# A comparison of maximum zone-centre phonon frequency without LO shift and density in crystals of four elements

Using MACE with MACE-MPA-0+D3(BJ), the maximum zone-centre phonon frequency without LO shift and density were calculated for 19 crystals of four elements, and the results are collected in the table below. Unlike the other columns, the mean atomic mass was not calculated in the runs but simply worked out from the formula.

```json
[
  {"crystal": "AlGaAu2O4", "structure": "R-3m", "max. phonon at Γ, no LO shift (cm⁻¹)": 642.2, "density (g/cm³)": 9.809, "mean atomic mass (u)": 69.3},
  {"crystal": "KLaHf2O6", "structure": "Pmm2", "max. phonon at Γ, no LO shift (cm⁻¹)": 782.2, "density (g/cm³)": 7.555, "mean atomic mass (u)": 63.1},
  {"crystal": "ZrAl2PbO6", "structure": "P4/mmm", "max. phonon at Γ, no LO shift (cm⁻¹)": 849.7, "density (g/cm³)": 7.223, "mean atomic mass (u)": 44.8},
  {"crystal": "ZnPb2Te2S", "structure": "P3m1", "max. phonon at Γ, no LO shift (cm⁻¹)": 201.4, "density (g/cm³)": 6.232, "mean atomic mass (u)": 127.8},
  {"crystal": "Zn3Cd2HgTe6", "structure": "P3m1", "max. phonon at Γ, no LO shift (cm⁻¹)": 185.1, "density (g/cm³)": 6.035, "mean atomic mass (u)": 115.6},
  {"crystal": "Ba2YNbO6", "structure": "P4/mmm", "max. phonon at Γ, no LO shift (cm⁻¹)": 766.3, "density (g/cm³)": 5.937, "mean atomic mass (u)": 55.2},
  {"crystal": "K2Hg2SbP", "structure": "P-6m2", "max. phonon at Γ, no LO shift (cm⁻¹)": 178.6, "density (g/cm³)": 5.816, "mean atomic mass (u)": 105.4},
  {"crystal": "AlGaCu2O4", "structure": "R-3m", "max. phonon at Γ, no LO shift (cm⁻¹)": 746.8, "density (g/cm³)": 5.641, "mean atomic mass (u)": 36.0},
  {"crystal": "ZrHf2SnS8", "structure": "I-42m", "max. phonon at Γ, no LO shift (cm⁻¹)": 366.1, "density (g/cm³)": 5.637, "mean atomic mass (u)": 68.6},
  {"crystal": "Ga4In3Sb4As3", "structure": "R3m", "max. phonon at Γ, no LO shift (cm⁻¹)": 241.5, "density (g/cm³)": 5.521, "mean atomic mass (u)": 95.4},
  {"crystal": "Mg3Zn2Hg3S8", "structure": "C2/m", "max. phonon at Γ, no LO shift (cm⁻¹)": 378.0, "density (g/cm³)": 5.497, "mean atomic mass (u)": 66.4},
  {"crystal": "LaScAl2O6", "structure": "P4/mmm", "max. phonon at Γ, no LO shift (cm⁻¹)": 879.7, "density (g/cm³)": 5.460, "mean atomic mass (u)": 33.4},
  {"crystal": "Ba2CaTi3O9", "structure": "Cmmm", "max. phonon at Γ, no LO shift (cm⁻¹)": 790.1, "density (g/cm³)": 5.370, "mean atomic mass (u)": 40.2},
  {"crystal": "YSc3GaN5", "structure": "R3m", "max. phonon at Γ, no LO shift (cm⁻¹)": 630.4, "density (g/cm³)": 5.273, "mean atomic mass (u)": 36.4},
  {"crystal": "Ga2In3As3P2", "structure": "R3m", "max. phonon at Γ, no LO shift (cm⁻¹)": 351.2, "density (g/cm³)": 5.058, "mean atomic mass (u)": 77.1},
  {"crystal": "KYSi2O6", "structure": "I-42m", "max. phonon at Γ, no LO shift (cm⁻¹)": 876.7, "density (g/cm³)": 4.952, "mean atomic mass (u)": 28.0},
  {"crystal": "YScAl2O6", "structure": "I-42m", "max. phonon at Γ, no LO shift (cm⁻¹)": 816.1, "density (g/cm³)": 4.843, "mean atomic mass (u)": 28.4},
  {"crystal": "Mg2ZrSnO6", "structure": "I4/m", "max. phonon at Γ, no LO shift (cm⁻¹)": 885.3, "density (g/cm³)": 4.754, "mean atomic mass (u)": 35.5},
  {"crystal": "KScTi2O6", "structure": "I-42m", "max. phonon at Γ, no LO shift (cm⁻¹)": 798.4, "density (g/cm³)": 4.170, "mean atomic mass (u)": 27.6}
]
```

- On the whole, the maximum zone-centre phonon frequency without LO shift tends to be lower where the mean atomic mass is higher.
- An exception is KLaHf2O6: its mean atomic mass is higher than that of YSc3GaN5 (63.1 u against 36.4 u), yet its maximum zone-centre phonon frequency without LO shift is higher (782.2 cm⁻¹ against 630.4 cm⁻¹).
- Likewise, Mg2ZrSnO6 does not follow the pattern when it is compared with KScTi2O6. With 35.5 u for Mg2ZrSnO6 and 27.6 u for KScTi2O6, Mg2ZrSnO6 has the higher mean atomic mass, but its maximum zone-centre phonon frequency without LO shift is higher (885.3 cm⁻¹ against 798.4 cm⁻¹).
- Of the crystals in the table, Mg2ZrSnO6 has the highest maximum zone-centre phonon frequency without LO shift, at 885.3 cm⁻¹, and K2Hg2SbP has the lowest maximum zone-centre phonon frequency without LO shift, at 178.6 cm⁻¹.
- A mean maximum zone-centre phonon frequency without LO shift of 803.0 cm⁻¹ is found for the 11 crystals that contain oxygen, while the other crystals have a mean of 316.5 cm⁻¹.